For 9 crystals of the CsCl type, the elastic constant C11, lattice parameter a and Young's modulus below were calculated with MACE-MPA-0 using MACE 0.3.16.

```
crystal  C11 (GPa)  a (Å)  Young's modulus (GPa)
LaHg          60.2   3.92                     40
GdMg          54.9   3.82                     61
YAu          126.5   3.61                     87
ZrRu         334.7   3.28                    196
HfRu         344.6   3.24                    230
MnPd         164.3   3.12                    116
TiRu         418.4   3.08                    267
GaCo         241.3   2.88                    200
BeCo         301.9   2.59                    253
```

TiRu has the highest elastic constant C11 in the table (418.4 GPa), GdMg the lowest elastic constant C11 (54.9 GPa). Crystals with a higher elastic constant C11 mostly have a higher Young's modulus. Against this, LaHg has a higher elastic constant C11 than GdMg (60.2 GPa against 54.9 GPa) but a lower Young's modulus (40 GPa against 61 GPa). The elastic constant C11 does not follow the group in one direction (TiRu 418.4 GPa, ZrRu 334.7 GPa, HfRu 344.6 GPa). Mean elastic constant C11: 365.9 GPa for the 3 crystals that contain ruthenium, 158.2 GPa for the rest.